Calculated density, longitudinal speed of sound and Poisson's ratio of crystals that contain mercury

Below are the density, longitudinal speed of sound and Poisson's ratio of 10 crystals that contain mercury. They were calculated, not measured. The method was PBEsol, and the program was VASP 6.6.1.

| crystal | density (g/cm³) | longitudinal speed of sound (km/s) | Poisson's ratio |
|---|---|---|---|
| KHgTe (C2/m) | 5.85 | 2.26 | 0.353 |
| Hg4Te3Se (P-43m) | 7.91 | 2.80 | 0.360 |
| MgHg (CsCl type) | 9.20 | 2.86 | 0.382 |
| MgHg2Te3 (P3m1) | 6.54 | 2.94 | 0.356 |
| KHgAs (P6_3/mmc) | 5.90 | 2.96 | 0.259 |
| KHgAs3O6 (R3) | 4.38 | 3.01 | 0.372 |
| Hg5Se4S (R3m) | 7.93 | 3.02 | 0.374 |
| CdHg2Se3 (Cmc2_1) | 7.22 | 3.11 | 0.375 |
| ZnHg2S3 (I-4m2) | 6.70 | 3.71 | 0.360 |
| Cu2HgSiS4 (I-42m) | 5.34 | 4.84 | 0.340 |

The highest density in the table belongs to MgHg, with 9.20 g/cm³. The lowest belongs to KHgAs3O6, with 4.38 g/cm³. The table shows a tendency. A higher Poisson's ratio usually comes with a higher density. KHgAs3O6 does not fit this pattern when set beside MgHg2Te3. Its Poisson's ratio is higher, 0.372 against 0.356. Its density is lower, 4.38 g/cm³ against 6.54 g/cm³.